# Table of mean nearest-neighbour distance, surface energy and band gap for films that contain tin

r2SCAN calculations in VASP give the mean nearest-neighbour distance, surface energy and band gap shown below for 20 films that contain tin.

| crystal | crystal structure | film | mean nearest-neighbour distance (Å) | surface energy (J/m²) | band gap (eV) |
|---|---|---|---|---|---|
| SnSiO4(100) | P-42_1m | 6.8 Å | 1.7401 | 1.150 | 2.8 |
| SnO2(100) | Pbcn | 7.1 Å | 2.0055 | 1.917 | 1.8 |
| Sr2TiSnO6(100) | P4/mbm | 11.3 Å | 2.0374 | 1.234 | 2.9 |
| Si4SnC(100) | Imm2 | 3.6 Å | 2.0832 | 0.825 | 1.2 |
| ZrSnS4(110) | Imma | 7.7 Å | 2.4433 | 0.425 | 1.2 |
| GeSnSeS(11-20) | R3m | 6.0 Å | 2.4546 | 0.320 | 0.9 |
| CdSnAs2(11-20) | R-3m | 6.0 Å | 2.6892 | 0.655 | 0.0 |
| SnPb4TeS4(11-20) | R3m | 4.2 Å | 2.7243 | 0.181 | 1.6 |
| CuAg2Sn(010) | P2_1/m | 6.8 Å | 2.7374 | 0.805 | 0.0 |
| Ag2Pd3Sn(010) | C2/m | 4.2 Å | 2.7409 | 1.213 | 0.0 |
| YAuSn(110) | half-Heusler | 4.7 Å | 2.7932 | 1.210 | 0.4 |
| CuAgAu2Sn2(001) | Immm | 6.8 Å | 2.8267 | 0.662 | 0.0 |
| InAgSn(11-20) | P3m1 | 5.2 Å | 2.8427 | 0.453 | 0.0 |
| Sn3Te2Se(11-20) | P-3m1 | 8.7 Å | 2.8661 | 0.207 | 0.8 |
| Mg2Sn(111) | antifluorite | 7.8 Å | 2.8733 | 0.512 | 0.7 |
| SnPb2Se3(11-20) | P-3m1 | 6.4 Å | 2.8788 | 0.542 | 0.0 |
| Ca2GeSn(010) | Amm2 | 9.3 Å | 2.8959 | 0.960 | 0.0 |
| Ge2Sn3(100) | P4/mbm | 4.0 Å | 2.9254 | 0.353 | 0.0 |
| SnPb4Te5(11-20) | R-3m | 9.1 Å | 3.0377 | 0.260 | 1.0 |
| BaSn3(0001) | P6_3/mmc | 10.8 Å | 3.1475 | 0.331 | 0.0 |

Broadly, a crystal with a larger mean nearest-neighbour distance has a smaller band gap. An exception: SnPb4Te5(11-20) has the larger mean nearest-neighbour distance (3.0377 Å against 2.6892 Å for CdSnAs2(11-20)) but a larger band gap (1.0 eV against 0.0 eV).

In a further exception, the mean nearest-neighbour distance of Mg2Sn(111) is larger than that of CuAg2Sn(010), 2.8733 Å against 2.7374 Å, while its band gap is larger, 0.7 eV against 0.0 eV. With almost equal mean nearest-neighbour distances of 2.7243 Å and 2.7409 Å, SnPb4TeS4(11-20) and Ag2Pd3Sn(010) still differ clearly in band gap: 1.6 eV against 0.0 eV.